Table of mean nearest-neighbour distance, shear modulus and bulk modulus for crystals that contain potassium

Listed are 9 crystals that contain potassium with their mean nearest-neighbour distance, shear modulus and bulk modulus, as calculated in SevenNet 0.13.0 with SevenNet-0.

| crystal | structure | mean nearest-neighbour distance (Å) | shear modulus (GPa) | bulk modulus (GPa) |
|---|---|---|---|---|
| K5NaTe3 | P-62m | 3.3083 | 7 | 17.57 |
| Rb3K3Ag2O2 | P-4m2 | 2.9530 | 11 | 19.37 |
| K2Na5AgSe4 | Cm | 2.9245 | 12 | 21.67 |
| K6IBrO2 | P4/mmm | 2.8768 | 13 | 19.78 |
| K2Na3Ag3Se4 | Cm | 2.7835 | 9 | 19.45 |
| KVS2 | R3m | 2.6243 | 22 | 50.94 |
| KPdF3 | cubic perovskite | 2.3351 | 17 | 63.32 |
| K2NiAgF6 | Fm-3m | 2.2125 | 14 | 63.13 |
| KNaTa2O6 | P4/mmm | 2.1623 | 106 | 189.15 |

Where the mean nearest-neighbour distance was larger, the bulk modulus was mostly lower. Against this tendency, K2Na5AgSe4 had a larger mean nearest-neighbour distance than K2Na3Ag3Se4 (2.9245 Å and 2.7835 Å) but a higher bulk modulus (21.67 GPa and 19.45 GPa). At the top of the range in mean nearest-neighbour distance stood K5NaTe3 with 3.3083 Å, and at the bottom KNaTa2O6 with 2.1623 Å.